## Crystals that contain palladium: transverse speed of sound, volume per atom and Young's modulus

For 20 crystals that contain palladium, transverse speed of sound, volume per atom and Young's modulus were calculated with PET-MAD-S 1.6, using UPET 0.3.1. The results are tabulated below. Whether all of these crystals can be made is not settled by calculations of this kind. Some are known only on paper.

| crystal | structure | transverse speed of sound (km/s) | volume per atom (Å³) | Young's modulus (GPa) |
|---|---|---|---|---|
| Pd2Bi2TeSe | P2_1 | 1.7 | 24.3 | 73 |
| PdSnS | Pca2_1 | 2.5 | 19.6 | 119 |
| Al2Pd | antifluorite | 2.4 | 17.3 | 83 |
| Ag3Pd | Cu3Au type | 1.7 | 16.7 | 84 |
| PdMoS4 | Imma | 2.1 | 19.2 | 53 |
| Cu3Pd | Cu3Au type | 2.3 | 12.4 | 144 |
| Ti3Pd2 | I4/mmm | 2.6 | 16.0 | 132 |
| AuPdSn8 | P2/c | 1.5 | 24.9 | 50 |
| PdIrGe | P4/nmm | 1.9 | 15.7 | 124 |
| ThPd | Pnma | 1.3 | 24.2 | 52 |
| YPd2Si2 | I4/mmm | 2.8 | 16.9 | 149 |
| Ag3Pd3Sn2 | R3m | 1.4 | 17.3 | 59 |
| CuAuPdSn2 | P3m1 | 1.3 | 18.9 | 53 |
| TaNbPd2 | Pccm | 1.9 | 16.5 | 128 |
| SrPd2 | cubic Laves | 1.9 | 20.2 | 79 |
| LuPd3 | Cu3Au type | 2.1 | 16.6 | 140 |
| InAuPd2Sn | P3m1 | 1.6 | 19.4 | 79 |
| PdPtSi2 | P2_1/m | 2.6 | 15.0 | 181 |
| Pd2Si | Pnnm | 1.9 | 14.8 | 92 |
| Ag2AuPd | Pmm2 | 1.6 | 16.8 | 94 |

As a rule, the Young's modulus is lower in crystals whose volume per atom is larger. Compare YPd2Si2 and Pd2Si: volume per atom is 16.9 Å³ and 14.8 Å³, Young's modulus is 149 GPa and 92 GPa. So YPd2Si2 has the larger volume per atom but the higher Young's modulus. PdPtSi2 and Pd2Si have nearly the same volume per atom (15.0 Å³, 14.8 Å³) but clearly different Young's modulus (181 GPa, 92 GPa).